The elastic constant C33, formation energy and shear modulus of crystals of space group R3m that contain arsenic from calculation

Calculated values of elastic constant C33, formation energy and shear modulus for 12 crystals of space group R3m that contain arsenic are collected in the table. All calculations used PBEsol and were run in VASP.

| crystal | C33 (GPa) | formation energy (eV/atom) | shear modulus (GPa) |
|---|---|---|---|
| Al4GaSb2As3 | 124 | -0.2422 | 33.05 |
| InBAs2 | 186 | 0.2675 | 33.33 |
| Al7Sb2As2P3 | 139 | -0.3438 | 37.49 |
| Ga4In3As7 | 123 | -0.2341 | 33.09 |
| In4AsP3 | 119 | -0.1956 | 30.85 |
| GaIn4As4P | 115 | -0.2058 | 28.45 |
| ZnAlAsSe | 129 | -0.5505 | 34.21 |
| Al4AsP3 | 160 | -0.5337 | 44.12 |
| Ga4AsP3 | 167 | -0.3744 | 50.75 |
| Ga2In3As3P2 | 127 | -0.2339 | 33.63 |
| Ga3In2As2P3 | 144 | -0.2585 | 38.40 |
| Ga2In3Sb2As3 | 103 | -0.1352 | 25.64 |

Crystals with a higher shear modulus tend to have a higher elastic constant C33 as well. The trend does not hold for Al7Sb2As2P3 relative to InBAs2. The shear modulus is higher for Al7Sb2As2P3 (37.49 GPa) than for InBAs2 (33.33 GPa), while the elastic constant C33 is lower for Al7Sb2As2P3 (139 GPa) than for InBAs2 (186 GPa). Along the series Al4AsP3 44.12 GPa, Ga4AsP3 50.75 GPa, In4AsP3 30.85 GPa, only one element changes, moving down a group, but the shear modulus does not change in one direction.